**Data set: elastic constant C44, volume per atom and elastic constant C12 of crystals that contain selenium**

Each row holds one of 6 crystals that contain selenium, with its elastic constant C44, volume per atom and elastic constant C12 as calculated by PBE+D4 in CP2K 2026.2.

| crystal | C44 (GPa) | volume per atom (Å³) | C12 (GPa) |
|---|---|---|---|
| Zn2SeS (P-4m2) | 41.2 | 21.177 | 33.88 |
| Li2Se (antifluorite) | 30.2 | 17.463 | 19.68 |
| CuSe (zinc blende) | 15.1 | 20.309 | 75.15 |
| GaInSe2 (P-6m2) | 11.8 | 26.803 | 23.71 |
| Ga2TeSe (P-6m2) | 11.3 | 27.268 | 16.62 |
| Cu2Se (antifluorite) | 2.9 | 15.895 | 97.73 |

At 27.268 Å³, the volume per atom of Ga2TeSe is the largest in the table. Cu2Se sits at the other end with 15.895 Å³. Crystals with a higher elastic constant C12 mostly have a smaller volume per atom. Zn2SeS and Li2Se run against this tendency: Zn2SeS has the higher elastic constant C12 (33.88 GPa against 19.68 GPa), yet its volume per atom is larger (21.177 Å³ against 17.463 Å³).